I calculated the band gaps of 8 crystals that contain nitrogen with PBE in VASP, and the table below lists the results. I used structures relaxed beforehand with PBEsol. Mean atomic masses follow from the formulas alone.

| crystal | structure | mean atomic mass (u) | band gap (eV) |
|---|---|---|---|
| HfCrN2 | P-3m1 | 64.6 | 0.00 |
| AlGa6As4N3 | R3m | 56.2 | 0.00 |
| NbRuN2 | P-6 | 55.5 | 0.00 |
| LaTiNO2 | Pmma | 46.6 | 0.76 |
| Y2Sc2Ga2InN7 | Imm2 | 44.3 | 1.14 |
| TiCrN2 | P4/nmm | 32.0 | 0.00 |
| ZnSiN2 | P3m1 | 30.4 | 0.75 |
| ZrSi4GeN8 | C2/m | 27.7 | 1.46 |

Where the mean atomic mass is higher, the band gap is usually smaller. The rule is not strict. Compare LaTiNO2 and TiCrN2. The mean atomic mass of LaTiNO2 is higher (46.6 u against 32.0 u), and still its band gap is larger (0.76 eV against 0.00 eV).